Table of calculated band gap, ionisation energy and electron affinity for films with (100) faces

The following table contains 11 films with (100) faces. For each, the band gap, ionisation energy and electron affinity were computed with LDA in SIESTA. The crystal structures used in these calculations had previously been relaxed with PBE.

| crystal | crystal structure | film | band gap (eV) | ionisation energy (eV) | electron affinity (eV) |
|---|---|---|---|---|---|
| HfO2(100) | Pca2_1 | 5.3 Å | 3.91 | 7.5 | 3.55 |
| TiWO5(100) | Pmn2_1 | 5.7 Å | 1.70 | 7.3 | 5.57 |
| AlGaO3(100) | C2/m | 5.9 Å | 2.82 | 7.2 | 4.41 |
| YClO(100) | P4/nmm | 7.8 Å | 4.60 | 6.3 | 1.70 |
| CaZrO3(100) | Pnma | 11.6 Å | 3.85 | 6.2 | 2.37 |
| NaAg4Br5(100) | C2/m | 6.0 Å | 1.21 | 6.0 | 4.84 |
| Li3PSe2S2(100) | P-42_1m | 12.3 Å | 1.97 | 5.9 | 3.93 |
| Zn4CdSe5(100) | I-4m2 | 6.2 Å | 1.77 | 5.8 | 3.98 |
| Ge4Se5S3(100) | C2 | 10.2 Å | 1.20 | 5.7 | 4.54 |
| Al2GaAs3(100) | Imm2 | 10.2 Å | 0.82 | 5.3 | 4.46 |
| MgGeN2(100) | Pna2_1 | 13.9 Å | 1.28 | 4.9 | 3.65 |

No crystal in the table exceeds the ionisation energy of HfO2(100), which is 7.5 eV, and none falls below that of MgGeN2(100), which is 4.9 eV. Crystals with a higher ionisation energy tend to have a larger band gap as well, although the relation is not strict.

One departure from the trend concerns TiWO5(100) and CaZrO3(100). With an ionisation energy of 7.3 eV, TiWO5(100) lies above CaZrO3(100) at 6.2 eV, but its band gap, 1.70 eV, is smaller than that of CaZrO3(100), 3.85 eV. Averaged over the 5 crystals that contain oxygen, the ionisation energy is 6.9 eV. For the others, the average is 5.6 eV.